This table gives band gap, minimum optical phonon frequency and maximum zone-centre phonon frequency without LO shift for 15 crystals that contain selenium. They were computed in the unnamed code at the PBEsol level.

```
crystal	structure	band gap (eV)	min. optical phonon at Γ (cm⁻¹)	max. phonon at Γ, no LO shift (cm⁻¹)
ZnAl2Se4	I-42m	2.02	84.8	403.28
Mg2SeS	P3m1	2.74	69.5	329.74
LiGaSiSe4	I-4	2.59	64.3	425.18
ThSe2	Pnma	0.39	41.9	200.18
Pt2SeS	P-6m2	0.00	39.5	173.86
NaAgSe	P4/nmm	0.00	38.2	169.27
Al2Au2SeS3	C2	1.59	32.2	420.05
Cd8Se3S5	P3m1	0.59	18.1	290.10
SnPb2Se3	Immm	0.00	11.5	133.57
AlCuSe2	P6_3/mmc	0.86	10.6	388.53
NaLiCu2Se2	Immm	0.79	-28.6	334.89
Ba2TiMnSe6	P-3m1	0.00	-43.7	288.76
TaInSe4	Cmmm	0.00	-45.6	239.06
IrSe2	rutile	0.00	-97.6	284.86
RhSe2	rutile	0.00	-104.1	259.95
```

The band gap and the maximum zone-centre phonon frequency without LO shift tend to rise together: a larger band gap usually goes with a higher maximum zone-centre phonon frequency without LO shift. Compare ThSe2 and Ba2TiMnSe6: the band gap is 0.39 eV for ThSe2 and 0.00 eV for Ba2TiMnSe6, while the maximum zone-centre phonon frequency without LO shift is 200.18 cm⁻¹ and 288.76 cm⁻¹. So the crystal with the larger band gap here has the lower maximum zone-centre phonon frequency without LO shift.

Mg2SeS and Al2Au2SeS3 also break the tendency: Mg2SeS has the larger band gap (2.74 eV against 1.59 eV), yet its maximum zone-centre phonon frequency without LO shift is lower (329.74 cm⁻¹ against 420.05 cm⁻¹). The 3 crystals that contain aluminium have a mean band gap of 1.49 eV, the others one of 0.59 eV.

With PBEsol, calculated band gaps usually fall below measured values. Any negative value in the phonon column represents an imaginary frequency. Such a value means that this form of the structure is not stable.